# A table of mean nearest-neighbour distance and ionisation energy for sheets that contain tin

Listed in the table are the mean nearest-neighbour distance and ionisation energy of 6 sheets that contain tin, computed with r2SCAN+rVV10 using the VASP 6.6.1 code.

```
crystal             form  mean nearest-neighbour distance (Å)  ionisation energy (eV)
Pt2SnS6     single layer                               2.4088                    6.71
Ti3SnS8     single layer                               2.4481                    6.43
Zr2HfSnSe8  single layer                               2.6680                    6.09
HfSnO3          2 layers                               2.0871                    5.24
SnSe            3 layers                               2.7347                    4.65
SnTe            2 layers                               2.9565                    4.19
```

Of all the crystals in the table, SnTe has the largest mean nearest-neighbour distance, at 2.9565 Å, and HfSnO3 the smallest mean nearest-neighbour distance, at 2.0871 Å. If you sort the table by mean nearest-neighbour distance, you will find that a larger mean nearest-neighbour distance generally means a lower ionisation energy. Look at Ti3SnS8 and HfSnO3 to see that the rule is not strict: Ti3SnS8 has a larger mean nearest-neighbour distance (2.4481 Å against 2.0871 Å), but a higher ionisation energy (6.43 eV against 5.24 eV).